# Point defects in crystals that contain silicon and their calculated outward shift of the neighbours and maximum shift of a host atom

The outward shift of the neighbours and maximum shift of a host atom given below for 10 point defects in crystals that contain silicon come from calculations with SevenNet-l3i5 in SevenNet.

| crystal | crystal structure | defect | mean outward shift of neighbours (Å) | max. shift of a host atom (Å) |
|---|---|---|---|---|
| Si3Ge5 | P3m1 | Ge vacancy (site 5 of 5), cell of 31 atoms | -0.338 | 0.6 |
| SiO2 | P3_121 | O vacancy, cell of 26 atoms | -0.328 | 0.7 |
| Si11Ge | P-4m2 | Si vacancy (site 3 of 6), cell of 47 atoms | -0.252 | 0.3 |
| Zr2TiPtSi4 | Pm | Pt vacancy, cell of 31 atoms | -0.162 | 1.6 |
| TiSi2 | Fddd | Si vacancy, +2.4% biaxial strain in the (001) plane, cell of 35 atoms | -0.038 | 0.2 |
| Ru4Si3Ge | R3 | Ru vacancy (next to 1 Ge, 6 Ru and 6 Si), cell of 31 atoms | -0.036 | 0.2 |
| VCoSi | half-Heusler | Co-on-V antisite, cell of 24 atoms | 0.004 | 0.0 |
| NbWSi4 | C2/m | W-on-Si antisite (next to 2 Nb, 5 Si and 3 W), cell of 36 atoms | 0.021 | 0.2 |
| HfTiSi4 | Amm2 | Ti-on-Si antisite (site 1 of 4), cell of 30 atoms | 0.033 | 0.2 |
| ThFe2SiC | Cmcm | Si vacancy, cell of 29 atoms | 0.056 | 0.2 |

The outward shift of the neighbours tends to run against the maximum shift of a host atom, being smaller for most crystals whose maximum shift of a host atom is larger. The Si vacancy in ThFe2SiC and the Co-on-V antisite in VCoSi go against this tendency: with a maximum shift of a host atom of 0.2 Å, the Si vacancy in ThFe2SiC exceeds the Co-on-V antisite in VCoSi (0.0 Å) in this respect, yet its outward shift of the neighbours, 0.056 Å, is larger than that of the Co-on-V antisite in VCoSi, 0.004 Å. At one end of the range sits the Pt vacancy in Zr2TiPtSi4, whose maximum shift of a host atom is 1.6 Å, and at the other end sits the Co-on-V antisite in VCoSi, with 0.0 Å.